**Films with (110) faces that contain antimony: calculated work function and mean nearest-neighbour distance**

Using PBEsol in the unnamed plane-wave code, we calculate the work function and mean nearest-neighbour distance for each of 12 films with (110) faces that contain antimony. The table shows the values.

| crystal | crystal structure | film | work function (eV) | mean nearest-neighbour distance (Å) |
|---|---|---|---|---|
| ScPdSb(110) | half-Heusler | 11.1 Å | 3.9 | 2.6605 |
| ScNiSb(110) | half-Heusler | 6.4 Å | 4.1 | 2.5307 |
| BeSnSb2(110) | – | 11 Å, Sb at the surface | 4.6 | 2.5187 |
| YPtSb(110) | half-Heusler | 9.2 Å | 3.6 | 2.7358 |
| AlSb(110) | zinc blende | 6.5 Å | 5.0 | 2.6608 |
| Ti10Ta5Bi3Sb2(110) | – | 12 Å, Sb at the surface | 4.3 | 2.7788 |
| MnCoSb4(110) | P2/m | 11.4 Å | 4.5 | 2.4954 |
| NbSbO2(110) | – | 8 Å, Sb at the surface | 3.4 | 2.0511 |
| MnRhSb(110) | half-Heusler | 10.6 Å | 4.5 | 2.5533 |
| Ga5Bi3Sb2(110) | – | 11 Å, Sb at the surface | 4.3 | 2.6915 |
| Al3SbP2(110) | – | 12 Å, Sb at the surface | 4.4 | 2.3862 |
| Hf2AlPt2Sb(110) | I-42d | 6.6 Å | 4.2 | 2.5957 |

Of all entries, Ti10Ta5Bi3Sb2(110) shows the largest mean nearest-neighbour distance (2.7788 Å) and NbSbO2(110) the smallest mean nearest-neighbour distance (2.0511 Å). For these crystals, the work function tells us little about the mean nearest-neighbour distance: the two show no clear relation.